# Calculated formation energy, density and bulk modulus of crystals of space group Pm

The table lists formation energy, density and bulk modulus for 8 crystals of space group Pm, all calculated with MACE-MPA-0 in MACE 0.3.16.

```
crystal      formation energy (eV/atom)  density (g/cm³)  bulk modulus (GPa)
Si3Ge3Sn2                         0.089             4.47               63.87
LaGd3O6                          -3.585             7.82              116.37
ReMoSbS2                         -0.370             8.25               80.82
Al2Ni2CuAg5                       0.119             8.25               91.25
ZrTaSi2                          -0.689             8.32              172.81
Zr2Pt2Si3Ge                      -0.644             9.13              105.49
FeCo2Ni3Pd2                       0.044             9.40              183.48
MnFe4Ni3Pt2                      -0.117            10.99              182.06
```

As a rule, a higher density goes with a higher bulk modulus in this table. Against the trend, the bulk modulus of ReMoSbS2 (80.82 GPa) is lower than that of LaGd3O6 (116.37 GPa), even though the density of ReMoSbS2 is higher, 8.25 g/cm³ against 7.82 g/cm³.